We calculated the lattice parameter a and density of 7 crystals of space group Pm-3 with PBE in VASP 6.6.1. The results are collected in the table below.

| crystal | a (Å) | density (g/cm³) |
|---|---|---|
| Hf7S | 5.54 | 12.5 |
| Zr6RuGe | 5.45 | 7.4 |
| PdB6 | 3.90 | 4.8 |
| NaRhH6 | 3.97 | 3.5 |
| SrScH6 | 4.16 | 3.2 |
| Mg6ZrN | 5.47 | 2.5 |
| CaB6 | 4.65 | 1.7 |

Among these crystals, the lattice parameter a ranges from 3.90 Å for PdB6 to 5.54 Å for Hf7S. There is no clear trend linking the density to the lattice parameter a in this set of crystals.